## Shear modulus and longitudinal speed of sound of crystals of four elements

Below are 18 crystals of four elements with their shear modulus and longitudinal speed of sound. We computed them with PET-MAD-S 1.6, using UPET.

```
crystal             shear modulus (GPa)  longitudinal speed of sound (km/s)
Hf3Ti2NbN6 (Amm2)                128.52                                6.28
PdPtPbSb (P3m1)                   28.43                                3.35
TaMo2CN2 (P-6m2)                 160.88                                6.77
TaNbAsN (Cm)                     142.92                                6.14
Si5Ge3PbC3 (Cm)                   60.52                                6.06
HfCd2GeO6 (R3)                    55.07                                5.48
Ca3Ag3SbP2 (P-6)                  36.82                                4.54
TiVSiGe (Pm)                      48.60                                5.85
Zn3Hg3Se2S4 (P3m1)                19.98                                3.69
Al2BAsP2 (P3m1)                   60.29                                7.55
ZnCu2GeS4 (Aem2)                  32.31                                5.19
LiCSN (P6_3mc)                     5.40                                4.29
Hf3TaSiC (Aem2)                  104.38                                4.78
CsSr2AsI2 (P-6m2)                  7.98                                2.72
AlGaW2B2 (Amm2)                  155.42                                6.28
Cs2CdPbF6 (Fm-3m)                 21.67                                3.72
Al3Ga2BN6 (P31m)                 138.41                                9.39
In2BiSbTe4 (C2/m)                 15.49                                2.78
```

The shear modulus is highest for TaMo2CN2, with 160.88 GPa, and lowest for LiCSN, with 5.40 GPa. Where the shear modulus is higher, the longitudinal speed of sound is usually higher too. The trend fails for TaNbAsN and Al2BAsP2. TaNbAsN has the higher shear modulus of the two, 142.92 GPa against 60.29 GPa. Still, its longitudinal speed of sound is lower, at 6.14 km/s against 7.55 km/s. Of the crystals, 3 contain tantalum. Their mean shear modulus is 136.06 GPa, against 54.33 GPa for the others.